## Crystals of space group P-42_1m: maximum zone-centre phonon frequency without LO shift, volume per atom and minimum optical phonon frequency

Calculations with PET-MAD-S 1.6 in UPET 0.3.1 gave the maximum zone-centre phonon frequency without LO shift, volume per atom and minimum optical phonon frequency of 7 crystals of space group P-42_1m. The table shows the results. The formula alone gives the mean atomic mass. No calculation is needed for it.

<table>
<tr><th>crystal</th><th>max. phonon at Γ, no LO shift (cm⁻¹)</th><th>volume per atom (Å³)</th><th>min. optical phonon at Γ (cm⁻¹)</th><th>mean atomic mass (u)</th></tr>
<tr><td>AlGaSeO6</td><td>833.06</td><td>9.24</td><td>152</td><td>30.2</td></tr>
<tr><td>WMoO4</td><td>817.26</td><td>11.13</td><td>134</td><td>57.3</td></tr>
<tr><td>WO3</td><td>1031.07</td><td>13.92</td><td>-52</td><td>58.0</td></tr>
<tr><td>MgTe3</td><td>237.54</td><td>34.46</td><td>17</td><td>101.8</td></tr>
<tr><td>Au3Se2</td><td>191.30</td><td>22.67</td><td>-28</td><td>149.8</td></tr>
<tr><td>RuWO4</td><td>793.78</td><td>10.89</td><td>125</td><td>58.2</td></tr>
<tr><td>AlGaWO6</td><td>869.18</td><td>9.99</td><td>71</td><td>41.8</td></tr>
</table>

The lowest minimum optical phonon frequency belongs to WO3 (-52 cm⁻¹). The highest belongs to AlGaSeO6 (152 cm⁻¹). Crystals with a higher minimum optical phonon frequency mostly have a smaller volume per atom. WMoO4 and AlGaWO6 go against this trend. WMoO4 has the higher minimum optical phonon frequency of the two, 134 cm⁻¹ against 71 cm⁻¹. Yet its volume per atom is larger: 11.13 Å³ against 9.99 Å³. The table lists imaginary frequencies as negative numbers. Any such mode means the structure is not stable as given.